# Calculated mean nearest-neighbour distance and density of states near the Fermi level of crystals that contain vanadium

Each row of the table corresponds to one of 7 crystals that contain vanadium and gives its mean nearest-neighbour distance and density of states near the Fermi level. The values were calculated with PBE using SIESTA.

| crystal | structure | mean nearest-neighbour distance (Å) | DOS within 0.2 eV of the Fermi level (states/eV per atom) |
|---|---|---|---|
| VAl3 | I4/mmm | 2.665 | 0.207 |
| TiVSi4 | F222 | 2.509 | 0.336 |
| VSi2 | P6_422 | 2.497 | 0.588 |
| V3Al | Pm-3n | 2.481 | 1.945 |
| V3FeSi4 | R3 | 2.375 | 0.715 |
| VNiSi4 | R-3m | 2.369 | 0.573 |
| SrVO3 | cubic perovskite | 2.090 | 0.332 |

The mean nearest-neighbour distance ranges from 2.090 Å for SrVO3 up to 2.665 Å for VAl3. No clear trend connects the density of states near the Fermi level with the mean nearest-neighbour distance here.